For 9 crystals of three elements, the density of states near the Fermi level and Fermi velocity were calculated with optB88-vdW using SIESTA, and the results are collected in the table below. Each structure had already been relaxed with r2SCAN, and these calculations were performed on the resulting geometries. Of the quantities tabulated, only the mean atomic mass is obtained from the formula rather than calculated.

| crystal | DOS within 0.2 eV of the Fermi level (states/eV per atom) | mean atomic mass (u) | mean Fermi velocity (×10⁵ m/s) |
|---|---|---|---|
| TaAlCu2 (P4/mmm) | 0.5 | 84 | 5.89 |
| NbAlC (R3m) | 0.2 | 44 | 5.53 |
| BSbN2 (R3m) | 0.2 | 40 | 5.05 |
| HfNbC (R3m) | 0.7 | 94 | 3.77 |
| ZrNbC (R3m) | 0.7 | 65 | 3.69 |
| TaNbC (P3m1) | 0.3 | 95 | 3.38 |
| TiNbC (R3m) | 0.8 | 51 | 3.19 |
| HfTaC (P3m1) | 0.9 | 124 | 3.02 |
| TiTaC (P3m1) | 1.0 | 80 | 2.69 |

Crystals with a higher density of states near the Fermi level tend, on the whole, to have a lower Fermi velocity. TaAlCu2 and BSbN2 illustrate an exception: the density of states near the Fermi level of TaAlCu2 (0.5 states/eV per atom) is higher than that of BSbN2 (0.2 states/eV per atom), but the Fermi velocity of TaAlCu2 (5.89 ×10⁵ m/s) is higher than that of BSbN2 (5.05 ×10⁵ m/s).